Computed formation energy, Debye temperature and Young's modulus of crystals of space group P-6m2

For 18 crystals of space group P-6m2 we calculated the formation energy, Debye temperature and Young's modulus with PET-MAD-S 1.6 in UPET, and the table collects the results. The mean atomic mass is not a calculated result. It follows directly from the formula.

\begin{tabular}{lrrrr}
\hline
crystal & formation energy (eV/atom) & elastic Debye temperature (K) & mean atomic mass (u) & Young's modulus (GPa) \\
\hline
TaMoC2 & -0.286 & 560.1 & 75.2 & 400 \\
ZrHfMo2N4 & -1.046 & 582.4 & 64.7 & 369 \\
PtRu9 & 0.008 & 449.1 & 110.5 & 359 \\
Nb2Mo3N5 & -0.789 & 602.9 & 54.4 & 348 \\
AlW6SiC4 & 0.103 & 417.5 & 100.5 & 299 \\
Hf3TiAl2C2 & -0.786 & 470.9 & 82.7 & 264 \\
Mo2SbP & -0.220 & 456.0 & 86.2 & 264 \\
VWC2 & -0.255 & 464.2 & 64.7 & 247 \\
TaNbB2 & -0.157 & 460.0 & 73.9 & 245 \\
TiAl2Cu & -0.204 & 473.6 & 41.3 & 145 \\
TiAl2Ag & -0.180 & 402.3 & 52.4 & 129 \\
Ba2Ag2BiAs & -0.859 & 203.3 & 129.1 & 64 \\
Li2Ag3Au3 & -0.249 & 177.6 & 116.0 & 58 \\
MgZnSe2 & -1.025 & 251.2 & 61.9 & 54 \\
Mg6AlSn & -0.058 & 321.0 & 36.4 & 53 \\
ScZn2Te3F & -1.176 & 191.9 & 82.5 & 45 \\
KSn2AsBr2 & -0.851 & 193.8 & 85.2 & 39 \\
KSnPBr2 & -0.820 & 205.5 & 69.7 & 36 \\
\hline
\end{tabular}

If you sort by Debye temperature, the Young's modulus tends to climb along with it. It is a tendency, not a strict rule. One pair that breaks the pattern is TiAl2Cu and PtRu9. The Debye temperature of TiAl2Cu is 473.6 K and that of PtRu9 is 449.1 K, yet the Young's modulus of TiAl2Cu, 145 GPa, is lower than the 359 GPa of PtRu9. These results say nothing about whether every crystal here can be made. Some are known only on paper.